The table lists surface energy and mean nearest-neighbour distance for 9 films with (110) faces that contain nickel, calculated with MACE-MPA-0 in MACE 0.3.16.

```
crystal        crystal structure    film  surface energy (J/m²)  mean nearest-neighbour distance (Å)
Al2NiPt(110)                Pmmm  10.6 Å                   1.22                               2.5128
Zn3Ni2Cu(110)             P4/mmm   5.7 Å                   1.36                               2.4862
CoNiCu(110)                 I4mm   8.7 Å                   2.04                               2.4407
Ni2Si(110)          antifluorite   5.6 Å                   1.61                               2.2733
CoNiCu2(110)                Pmmm   6.1 Å                   1.57                               2.4477
CoNi(110)                 P4/mmm   5.1 Å                   2.45                               2.4428
VNiSi(110)          half-Heusler   3.8 Å                   1.82                               2.2789
CoNi3B2(110)                Fmm2   7.3 Å                   2.82                               2.0265
AlNi(110)              CsCl type   4.1 Å                   1.66                               2.4702
```

The surface energy of CoNi3B2(110), 2.82 J/m², is the highest in the table. That of Al2NiPt(110), 1.22 J/m², is the lowest. Crystals with a larger mean nearest-neighbour distance mostly have a lower surface energy, with some exceptions.

CoNi(110) and Ni2Si(110) go against this: CoNi(110) has the larger mean nearest-neighbour distance (2.4428 Å against 2.2733 Å) but the higher surface energy (2.45 J/m² against 1.61 J/m²). CoNiCu2(110) and CoNi(110) differ little in mean nearest-neighbour distance, 2.4477 Å against 2.4428 Å, yet clearly in surface energy, 1.57 J/m² against 2.45 J/m². Surface energy averages 2.22 J/m² over the 4 crystals that contain cobalt and 1.53 J/m² over the remaining ones.